**Comparison of crystals of three elements by minimum direct gaps**

We calculated the minimum direct gaps for 12 crystals of three elements using HSE06 in PySCF 2.15.1, and the results are gathered in the table. Structures were relaxed with PBEsol first, and the properties were then calculated on those fixed structures with a different method. The mean atomic mass is not a calculated result. It follows directly from the chemical formula.

| crystal | structure | mean atomic mass (u) | minimum direct gap (eV) |
|---|---|---|---|
| Al2PN | P3m1 | 25 | 0.25 |
| LaAlS3 | I-4m2 | 52 | 1.05 |
| NaLiTe | P4/nmm | 53 | 3.05 |
| CdZnS2 | P3m1 | 60 | 2.31 |
| SrHfO3 | cubic perovskite | 63 | 5.82 |
| KZnSb | P6_3/mmc | 75 | 1.31 |
| InAlSb2 | Pmn2_1 | 96 | 1.01 |
| Ga3InSb4 | P-4m2 | 101 | 0.48 |
| CsInSe2 | I4/mcm | 101 | 2.59 |
| Zn2CdTe3 | P3m1 | 104 | 1.66 |
| Ge3SnTe4 | Cm | 106 | 0.49 |
| La2I3Br3 | P-6 | 112 | 3.70 |

In this table the minimum direct gap and the mean atomic mass show no clear relation to each other. For the 3 entries that contain aluminium, the minimum direct gap averages 0.77 eV. For all other entries the average is 2.38 eV. At 5.82 eV, SrHfO3 tops the table in minimum direct gap, while Al2PN sits at the bottom with 0.25 eV.